**The effective hole mass, band gap and volume per atom of crystals of space group I-4**

Collected here are the effective hole mass, band gap and volume per atom of 18 crystals of space group I-4, as obtained from LDA calculations in VASP 6.6.1. Unlike the other columns, the mean atomic mass is not calculated but follows directly from the formula.

| crystal | hole mass (mₑ) | band gap (eV) | volume per atom (Å³) | mean atomic mass (u) |
|---|---|---|---|---|
| BaCaHfTiO6 | 1.20 | 2.748 | 12.388 | 49.98 |
| Ga4Sb2AsP | 0.09 | 0.565 | 24.029 | 78.54 |
| Ga5As4P | 0.11 | 0.783 | 21.558 | 67.93 |
| Al5As4P | 0.26 | 1.325 | 21.993 | 46.56 |
| HfZnCu2Se4 | 0.61 | 0.997 | 21.754 | 85.86 |
| AlGaAg2Te4 | 0.15 | 0.659 | 29.052 | 102.86 |
| Zn2SiGeP4 | 0.25 | 1.001 | 18.819 | 44.42 |
| YTi2NbO8 | 1.75 | 2.455 | 10.507 | 33.79 |
| MgZnCdHgTe4 | 0.16 | 0.745 | 31.431 | 114.14 |
| ZnAlBiS4 | 0.83 | 1.059 | 23.074 | 61.37 |
| SrTiSnPbO6 | 1.29 | 2.786 | 12.309 | 55.74 |
| BeTeO4 | 2.25 | 2.608 | 14.051 | 33.43 |
| Al2CdTe4 | 0.27 | 1.597 | 30.840 | 96.68 |
| MgZnCd2Te4 | 0.22 | 1.188 | 31.339 | 103.11 |
| Sc2CdS4 | 2.17 | 2.172 | 24.501 | 47.22 |
| In2CdTe4 | 0.15 | 0.737 | 33.357 | 121.78 |
| Hf5GeN8 | 2.22 | 1.608 | 12.332 | 76.94 |
| MgZnHg2Te4 | 0.11 | 0.469 | 31.532 | 125.16 |

Of all the entries, BeTeO4 reaches the largest effective hole mass and Ga4Sb2AsP the smallest effective hole mass, at 2.25 mₑ and 0.09 mₑ respectively. In most cases, a crystal with a larger effective hole mass also has a larger band gap. An exception to the tendency is found in Hf5GeN8 and BaCaHfTiO6, where the effective hole mass is larger for Hf5GeN8 (2.22 mₑ versus 1.20 mₑ) while the band gap of Hf5GeN8 is smaller (1.608 eV versus 2.748 eV). Close in effective hole mass (2.25 mₑ and 2.22 mₑ), the crystals BeTeO4 and Hf5GeN8 are far apart in band gap, at 2.608 eV and 1.608 eV.